# Maximum gap near the Fermi level and outward shift of the neighbours of point defects in crystals that contain selenium

This page lists the maximum gap near the Fermi level and outward shift of the neighbours of 10 point defects in crystals that contain selenium. I calculated all values with r2SCAN+D3(BJ) in VASP.

```json
[
  {"crystal": "Hf3Se5S", "crystal structure": "P3m1", "defect": "Se-on-S antisite, cell of 36 atoms", "max. gap near the Fermi level (eV)": 0.8, "mean outward shift of neighbours (Å)": 0.0},
  {"crystal": "GaInSe2", "crystal structure": "R3m", "defect": "In-on-Ga antisite, cell of 28 atoms", "max. gap near the Fermi level (eV)": 0.9, "mean outward shift of neighbours (Å)": 0.2},
  {"crystal": "ZrHf2Se3S3", "crystal structure": "P3m1", "defect": "Zr-on-Hf antisite (site 1 of 2), cell of 36 atoms", "max. gap near the Fermi level (eV)": 0.9, "mean outward shift of neighbours (Å)": 0.0},
  {"crystal": "W2TeSe2S", "crystal structure": "P3m1", "defect": "Te-on-Se antisite (site 1 of 2), cell of 24 atoms", "max. gap near the Fermi level (eV)": 0.6, "mean outward shift of neighbours (Å)": 0.0},
  {"crystal": "ZrHf3SeS7", "crystal structure": "Cm", "defect": "Hf vacancy (site 3 of 3), cell of 23 atoms", "max. gap near the Fermi level (eV)": 1.1, "mean outward shift of neighbours (Å)": 0.0},
  {"crystal": "ZrSnSeS3", "crystal structure": "P3m1", "defect": "S-on-Sn antisite, cell of 24 atoms", "max. gap near the Fermi level (eV)": 0.8, "mean outward shift of neighbours (Å)": 0.0},
  {"crystal": "ScSb3Te4Se2", "crystal structure": "Pm", "defect": "Te vacancy (site 2 of 4), cell of 29 atoms", "max. gap near the Fermi level (eV)": 0.6, "mean outward shift of neighbours (Å)": -0.1},
  {"crystal": "Ga2TeSe", "crystal structure": "P-6m2", "defect": "Te vacancy, cell of 31 atoms", "max. gap near the Fermi level (eV)": 0.3, "mean outward shift of neighbours (Å)": -0.3},
  {"crystal": "W2Se3S", "crystal structure": "P-6m2", "defect": "Se vacancy (site 1 of 3), cell of 35 atoms", "max. gap near the Fermi level (eV)": 0.6, "mean outward shift of neighbours (Å)": -0.1},
  {"crystal": "InSe", "crystal structure": "R3m", "defect": "In-on-Se antisite (site 2 of 2), cell of 28 atoms", "max. gap near the Fermi level (eV)": 0.4, "mean outward shift of neighbours (Å)": -0.2}
]
```

I see a general tendency for a larger maximum gap near the Fermi level to go with a larger outward shift of the neighbours. One exception is the Hf vacancy in ZrHf3SeS7: its maximum gap near the Fermi level is larger than that of the In-on-Ga antisite in GaInSe2 (1.1 eV against 0.9 eV), yet its outward shift of the neighbours is smaller (0.0 Å against 0.2 Å). The largest maximum gap near the Fermi level in the table belongs to the Hf vacancy in ZrHf3SeS7 (1.1 eV), the smallest to the Te vacancy in Ga2TeSe (0.3 eV). Averaged over the 3 crystals that contain zirconium, the maximum gap near the Fermi level is 0.9 eV, against 0.6 eV for the rest.